**Table of distance to the site's neighbours and substitution energy for lead-doped crystals**

The table lists the distance to the site's neighbours and substitution energy of 8 lead-doped crystals, calculated with PBE+D3(BJ) in Quantum ESPRESSO.

| crystal | crystal structure | defect | mean distance to neighbours (Å) | substitution energy (eV) |
|---|---|---|---|---|
| AlBPN | P-6m2 | Pb-doped, cell of 36 atoms | 2.07 | 4.30 |
| Al2GaB3P3N3 | P-62m | Pb-doped, cell of 36 atoms | 2.10 | 4.17 |
| GaInSe2 | P-6m2 | Pb-doped, cell of 32 atoms | 2.83 | 1.42 |
| Sb4SeS5 | Cm | Pb-doped, cell of 30 atoms | 2.93 | -0.17 |
| AuBr | P4_2/ncm | Pb-doped, −1.6% biaxial strain in the (001) plane, cell of 32 atoms | 2.96 | -0.22 |
| InTe | P6_3/mmc | Pb-doped, −1.2% biaxial strain in the (0001) plane, cell of 32 atoms | 2.99 | 0.89 |
| BiSbTe2Se | R3m | Pb-doped, cell of 35 atoms | 3.10 | -0.05 |
| SbI4 | Imma | Pb-doped, cell of 30 atoms | 3.21 | -0.46 |

The extremes of distance to the site's neighbours are Pb-doped SbI4 with 3.21 Å and Pb-doped AlBPN with 2.07 Å. Crystals with a larger distance to the site's neighbours mostly have a lower substitution energy.

Pb-doped InTe and Pb-doped Sb4SeS5 go against this: Pb-doped InTe has the larger distance to the site's neighbours (2.99 Å against 2.93 Å), yet its substitution energy is higher (0.89 eV against -0.17 eV). Likewise, Pb-doped BiSbTe2Se and Pb-doped AuBr do not follow the pattern. Pb-doped BiSbTe2Se has the larger distance to the site's neighbours, 3.10 Å against 2.96 Å. Its substitution energy, however, is higher than the one obtained for Pb-doped AuBr: -0.05 eV compared with -0.22 eV. The 3 crystals that contain antimony have a mean distance to the site's neighbours of 3.08 Å. The others average 2.59 Å.